The table below lists minimum direct gap, electron affinity and ionisation energy for 9 films with (001) faces. All values were calculated with LDA in CP2K 2026.2. All structures had been relaxed with PBEsol before these calculations.

| crystal | crystal structure | film | minimum direct gap (eV) | electron affinity (eV) | ionisation energy (eV) |
|---|---|---|---|---|---|
| RbCl(001) | rock salt | 13.1 Å | 4.6 | 1.67 | 6.217 |
| CaMgO4(001) | P2_1/c | 10.3 Å | 3.1 | 1.73 | 4.783 |
| Sc2AlN3(001) | Immm | 9.2 Å | 0.9 | 2.83 | 3.629 |
| Sc2GaN3(001) | I4/mmm | 6.6 Å | 0.9 | 2.97 | 3.821 |
| Ge(001) | P4_32_12 | 7.0 Å, H-capped | 1.6 | 3.32 | 4.846 |
| Sc2InN3(001) | Immm | 19.2 Å | 0.4 | 3.68 | 4.093 |
| NaScSi2O6(001) | C2/c | 10.3 Å | 2.1 | 3.78 | 5.922 |
| SnTe(001) | rock salt | 15.7 Å | 0.3 | 4.16 | 4.427 |
| SiGeO4(001) | P2_1 | 21.1 Å | 2.6 | 5.66 | 8.193 |

The ionisation energy and the minimum direct gap broadly rise together: where the ionisation energy is higher, the minimum direct gap is mostly larger. The trend does not hold for SnTe(001) and Sc2AlN3(001). Although SnTe(001) has the higher ionisation energy (4.427 eV versus 3.629 eV), its minimum direct gap of 0.3 eV is smaller than the 0.9 eV of Sc2AlN3(001). On average, the minimum direct gap is 0.7 eV for the 3 crystals that contain nitrogen and 2.4 eV for the others.